**Computed elastic constant C33 and Fermi velocity in elemental crystals**

The values in this table were calculated, not taken from elsewhere: elastic constant C33 and Fermi velocity for 7 elemental crystals, from PBE runs in CP2K 2026.2.

| crystal | C33 (GPa) | mean Fermi velocity (×10⁵ m/s) |
|---|---|---|
| Fe (hcp) | 611.43 | 3.558 |
| Ir (hcp) | 623.44 | 5.325 |
| Os (hcp) | 854.40 | 7.804 |
| Cu (P6_3/mmc) | 244.08 | 9.981 |
| Au (hcp) | 191.27 | 12.514 |
| Sn (I4/mmm) | 44.65 | 15.006 |
| Ga (I4/mmm) | 48.17 | 15.591 |

Os had the highest elastic constant C33 in the table (854.40 GPa), and Sn had the lowest elastic constant C33 (44.65 GPa). There was a general tendency for a higher elastic constant C33 to go with a lower Fermi velocity. This did not hold for Os compared with Fe. With a higher elastic constant C33 of 854.40 GPa against 611.43 GPa, Os still had a higher Fermi velocity, 7.804 ×10⁵ m/s against 3.558 ×10⁵ m/s.